Minimum direct gap, density, formation energy and effective electron mass for crystals that contain carbon

For 8 crystals that contain carbon, VASP 6.6.1 calculations at the PBEsol level give the minimum direct gap, density, formation energy and effective electron mass shown below.

```
crystal	minimum direct gap (eV)	density (g/cm³)	formation energy (eV/atom)	electron mass (mₑ)
ScInC3N6 (Cm)	1.8	3.78	-0.31	1.38
ScH3C3O6 (R3m)	3.4	2.71	-1.40	1.15
GeCO4 (Cc)	4.5	3.72	-1.34	0.65
SrC2N2O2 (C2/c)	5.6	2.85	-1.17	0.64
Si3CO8 (C2)	5.8	2.64	-2.37	0.52
TiSiC2 (Cm)	0.8	3.58	-0.08	0.37
Si3GeC4 (Cm)	2.7	3.97	-0.10	0.36
Si4SnC5 (I-4m2)	1.1	4.25	0.01	0.29
```

By and large, the crystals with the higher formation energy are those with the smaller minimum direct gap. SrC2N2O2 and ScH3C3O6 break the pattern. The formation energy of SrC2N2O2 is higher (−1.17 eV/atom against −1.40 eV/atom), but its minimum direct gap is larger (5.6 eV against 3.4 eV).

The formation energy is highest for Si4SnC5, at 0.01 eV/atom, and lowest for Si3CO8, at −2.37 eV/atom. For the 4 crystals that contain oxygen, the mean formation energy comes to −1.57 eV/atom. The remaining crystals give −0.12 eV/atom.